**Crystals of space group R-3m: calculated densities of states near the Fermi level**

We calculated the densities of states near the Fermi level of 16 crystals of space group R-3m with r2SCAN+rVV10 in VASP. The results are collected in the table below. The crystal structures were relaxed beforehand with a different method, r2SCAN. The mean atomic mass in the table is not a result of the calculations. It follows directly from the chemical formula.

```
crystal   mean atomic mass (u)  DOS within 0.2 eV of the Fermi level (states/eV per atom)
Cd6Sb3As                   111                                                       0.28
VGaO2                       38                                                       0.65
BSb                         66                                                       0.04
ZrTiSe4                     76                                                       0.46
Cd4TeS3                     84                                                       0.13
TaGaO2                      71                                                       0.33
ZrVN2                       43                                                       0.49
Ta4MoC5                     88                                                       0.35
NbMoN2                      54                                                       0.67
LiMoC2                      32                                                       0.33
CuPt                       129                                                       0.39
NbGaO2                      49                                                       0.36
Hg4SnS5                    108                                                       0.22
CuAg                        86                                                       0.27
Au3Pt2                     196                                                       0.43
CdGeN2                      53                                                       0.14
```

Of all crystals in the table, NbMoN2 has the highest density of states near the Fermi level and BSb the lowest. In this table, the mean atomic mass and the density of states near the Fermi level show no clear relation. Consider the series VGaO2 0.65 states/eV per atom, NbGaO2 0.36 states/eV per atom, TaGaO2 0.33 states/eV per atom. One element is replaced by the next one down the same group, and each time the density of states near the Fermi level decreases.